## Computed longitudinal speed of sound, mean nearest-neighbour distance, density and Poisson's ratio across crystals that contain indium

Collected here are the longitudinal speed of sound, mean nearest-neighbour distance, density and Poisson's ratio of 9 crystals that contain indium, as obtained from SevenNet-0 calculations in SevenNet 0.13.0.

```
crystal,structure,longitudinal speed of sound (km/s),mean nearest-neighbour distance (Å),density (g/cm³),Poisson's ratio
Al2Ga9InN12,Cm,7.2,1.946,5.6,0.29
In4SiO8,C2/m,5.3,1.987,5.8,0.31
ScAlGaInS6,R3,5.5,2.456,3.7,0.35
ScAlGaInSe6,R3,4.2,2.592,5.1,0.38
In2AsP,Pmn2_1,4.0,2.596,5.0,0.30
InAs,wurtzite,3.4,2.680,5.3,0.32
In2Co,I4/mcm,3.2,2.705,8.4,0.36
GaIn2Sb3,Imm2,3.2,2.764,5.4,0.34
Zr3AlIn2,P4/mmm,4.2,3.033,6.9,0.40
```

The 4 crystals that contain aluminium have a mean longitudinal speed of sound of 5.3 km/s, the others one of 3.8 km/s. On the whole, a larger mean nearest-neighbour distance goes with a lower longitudinal speed of sound in this table. An exception to the tendency is found in Zr3AlIn2 and InAs, where the mean nearest-neighbour distance is larger for Zr3AlIn2 (3.033 Å versus 2.680 Å) while the longitudinal speed of sound of Zr3AlIn2 is higher (4.2 km/s versus 3.4 km/s).